For 9 crystals of space group P2/m, the band gaps were calculated with G0W0@PBE using VASP, and the results are collected below. Lattice parameters and atomic positions were fixed at the values from a PBE+D3(BJ) relaxation. The mean atomic mass was obtained from the formula of each crystal, not calculated.

| crystal | mean atomic mass (u) | band gap (eV) |
|---|---|---|
| BiSbTeSe2 | 123 | 0.5 |
| Bi4Se3S3 | 117 | 0.6 |
| PtSnSe2S2 | 89 | 0.8 |
| ZrPtSe2S2 | 85 | 1.0 |
| HfPtS4 | 84 | 1.4 |
| ZrPtS4 | 69 | 1.2 |
| TiPtS4 | 62 | 1.0 |
| ZnCdCl4 | 53 | 5.6 |
| CaZnCl4 | 41 | 6.1 |

Across the table, a higher mean atomic mass generally occurs with a smaller band gap. Compared with TiPtS4, HfPtS4 has a higher mean atomic mass (84 u versus 62 u) and yet a larger band gap (1.4 eV versus 1.0 eV). In the series TiPtS4 1.0 eV, ZrPtS4 1.2 eV, HfPtS4 1.4 eV, one element moves down its group, and the band gap increases with every step. Of all entries, CaZnCl4 has the largest band gap, at 6.1 eV, and BiSbTeSe2 the smallest band gap, at 0.5 eV. Grouping the crystals by whether they contain sulfur gives a mean band gap of 1.0 eV for the 6 that do and 4.1 eV for the others.